For 7 crystals that contain antimony, the volume per atom and maximum atomic spin moment were calculated with PBE, using VASP. The table collects the results.

| crystal | structure | volume per atom (Å³) | max. spin moment of an atom (μB) |
|---|---|---|---|
| MnAlFeSb | P2_1 | 14.8 | 2.4 |
| Fe2Cu9Bi2Sb | Amm2 | 15.6 | 2.8 |
| MnNiSb2 | P-3m1 | 18.7 | 3.0 |
| CaNi2BiSb | P4/nmm | 21.2 | 0.0 |
| CrCoSb4 | Fdd2 | 21.7 | 2.6 |
| NaCo4Sb12 | Im-3 | 22.7 | 0.0 |
| La4Mn3Sb8 | P-4m2 | 27.5 | 3.7 |

The volume per atom ranges from 14.8 Å³ for MnAlFeSb to 27.5 Å³ for La4Mn3Sb8. The volume per atom does not follow the maximum atomic spin moment in any clear way within this set.